Calculated band gaps for crystals of space group P4/nmm

Listed here are 9 crystals of space group P4/nmm together with their band gaps, which were obtained from PBE+D3(BJ) calculations in SIESTA. Mean atomic masses were obtained from the formulas and are not outputs of the calculations.

<table>
<tr><th>crystal</th><th>mean atomic mass (u)</th><th>band gap (eV)</th></tr>
<tr><td>NaLiO</td><td>15.31</td><td>3.5</td></tr>
<tr><td>NaMgAs</td><td>40.74</td><td>1.1</td></tr>
<tr><td>BaSnF4</td><td>55.34</td><td>3.6</td></tr>
<tr><td>LiAgSe</td><td>64.59</td><td>0.4</td></tr>
<tr><td>BaLiTeF</td><td>72.72</td><td>2.9</td></tr>
<tr><td>BiClO</td><td>86.81</td><td>2.6</td></tr>
<tr><td>SnPbO2</td><td>89.48</td><td>0.8</td></tr>
<tr><td>BaIF</td><td>94.41</td><td>4.2</td></tr>
<tr><td>BaAgTeF</td><td>97.95</td><td>1.8</td></tr>
</table>

No clear relation between the band gap and the mean atomic mass is apparent in this table. At the upper end of the range of band gap lies BaIF with 4.2 eV, and at the lower end LiAgSe with 0.4 eV. Splitting the table into the 4 crystals that contain fluorine and the rest gives mean values of band gap of 3.1 eV and 1.7 eV, respectively.